## Table of volume per atom, effective electron mass and minimum direct gap for crystals that contain oxygen

For 14 crystals that contain oxygen, the table gives the volume per atom, effective electron mass and minimum direct gap as calculated with SCAN. The calculations were run in VASP.

```
crystal,volume per atom (Å³),electron mass (mₑ),minimum direct gap (eV)
HfSnO4 (Cc),28.918,0.91,4.4
TiSiO4 (F-43m),20.431,3.84,4.8
ZrPbBi2O6 (Pmm2),17.227,0.58,1.3
SnPbBi2O6 (Pmm2),16.711,0.62,1.3
YAuO2 (P6_3/mmc),16.391,0.41,2.9
BaSrZrHfO6 (F-43m),14.276,0.50,4.0
BaSrHf2O6 (Fm-3m),14.019,0.48,4.2
SrHf2PbO6 (Fm-3m),13.746,0.37,3.6
BaSrHfGeO6 (F-43m),12.623,0.43,4.9
SiO2 (P3_221),12.580,0.49,6.8
YAlO3 (P3m1),12.049,0.41,3.8
SnO2 (rutile),12.048,0.21,1.7
Ca2GeO4 (I4/mmm),11.711,0.43,4.3
SiO2 (rutile),7.767,0.44,6.5
```

At 3.84 mₑ, the effective electron mass of TiSiO4 is the largest in this set, while SnO2 has the smallest effective electron mass, 0.21 mₑ. As a general tendency, the effective electron mass and the volume per atom rise together: crystals whose effective electron mass is larger usually have a larger volume per atom. YAuO2 and SiO2 (P3_221) are one counterexample. The effective electron mass of SiO2 (P3_221) (0.49 mₑ) is larger than that of YAuO2 (0.41 mₑ), but the volume per atom of SiO2 (P3_221) (12.580 Å³) is smaller than that of YAuO2 (16.391 Å³). If only the 3 crystals that contain silicon are considered, the mean effective electron mass is 1.59 mₑ. The remaining crystals give a mean of 0.49 mₑ.